# The density, formation energy and volume per atom of crystals of space group C2/m that contain nitrogen

For 13 crystals of space group C2/m that contain nitrogen, the density, formation energy and volume per atom were calculated with PBEsol using Quantum ESPRESSO 7.5 and are given below.

| crystal | density (g/cm³) | formation energy (eV/atom) | volume per atom (Å³) |
|---|---|---|---|
| Ca2CdC3N6 | 3.1 | −0.617 | 13.82 |
| LaSc6InN8 | 5.4 | −1.600 | 12.27 |
| Ti4V3N7 | 5.9 | −1.660 | 8.94 |
| ZrTi2N3 | 6.2 | −1.924 | 10.22 |
| Zr2Ti3N5 | 6.3 | −1.902 | 10.38 |
| Y2InN3 | 6.7 | −1.198 | 13.74 |
| Zr2Ti2NbN5 | 6.9 | −1.786 | 10.56 |
| Sc2GaIn3N6 | 7.0 | −0.615 | 11.57 |
| ZrHfTi4N6 | 7.4 | −1.919 | 10.14 |
| ScBiN2 | 8.4 | −0.605 | 13.87 |
| TaNb4N5 | 9.8 | −1.200 | 10.53 |
| Hf6CN5 | 13.8 | −1.829 | 11.52 |
| HfWN2 | 15.1 | −1.006 | 10.75 |

Crystals with a larger volume per atom tend to have a higher formation energy as well. The trend does not hold for LaSc6InN8 and HfWN2. Although the volume per atom of LaSc6InN8 is larger (12.27 Å³ versus 10.75 Å³), its formation energy, −1.600 eV/atom, is lower than that of HfWN2, −1.006 eV/atom. A nearly equal volume per atom does not imply a similar formation energy: Zr2Ti2NbN5 and HfWN2 show 10.56 Å³ and 10.75 Å³, but −1.786 eV/atom and −1.006 eV/atom.